We use UPET to calculate, with PET-OMat-S+D3(BJ), the defect formation energy, maximum shift of a host atom and outward shift of the neighbours of 10 point defects in crystals that contain lithium. The table collects the results.

| crystal | crystal structure | defect | defect formation energy (eV) | max. shift of a host atom (Å) | mean outward shift of neighbours (Å) |
|---|---|---|---|---|---|
| Li4Zn4As3P | P-43m | Zn vacancy, cell of 23 atoms | 2.23 | 0.13 | -0.026 |
| LiAgAu2I8 | P-1 | I vacancy (next to 1 Au and 2 Li), cell of 23 atoms | 1.42 | 0.47 | 0.232 |
| Li2GeTeO6 | R3 | Te-on-Li antisite (3-fold site), cell of 40 atoms | 5.58 | 0.33 | 0.203 |
| Li2Mo6P3Cl3 | Pm | Cl-on-Mo antisite (site 2 of 6), cell of 28 atoms | 1.21 | 0.46 | 0.059 |
| LiGaS2 | P3m1 | Li-on-Ga antisite, cell of 36 atoms | 0.71 | 0.28 | 0.046 |
| Li2IBr | P3m1 | Br vacancy, cell of 35 atoms | 4.44 | 0.12 | 0.035 |
| Li5TiP3 | C2/c | Ti vacancy, cell of 35 atoms | 6.21 | 0.56 | 0.353 |
| Li7SbO6 | R3 | Li vacancy (site 3 of 3), cell of 27 atoms | 4.03 | 0.31 | 0.120 |
| LiAlO2 | P4_12_12 | Al vacancy, cell of 31 atoms | 13.03 | 0.29 | 0.154 |
| LiO | P-62m | Li vacancy (site 2 of 2), cell of 35 atoms | 3.69 | 0.13 | 0.086 |

The maximum shift of a host atom and the outward shift of the neighbours mostly go up together in this table. The Cl-on-Mo antisite in Li2Mo6P3Cl3 and the Al vacancy in LiAlO2 break the tendency. The maximum shift of a host atom is larger for the Cl-on-Mo antisite in Li2Mo6P3Cl3 (0.46 Å, against 0.29 Å), while the outward shift of the neighbours is smaller for the Cl-on-Mo antisite in Li2Mo6P3Cl3 (0.059 Å, against 0.154 Å). The outward shift of the neighbours is largest for the Ti vacancy in Li5TiP3 and smallest for the Zn vacancy in Li4Zn4As3P: 0.353 Å against -0.026 Å.

These are neutral defects. Their energies use the pure elements as the reservoir for exchanged atoms.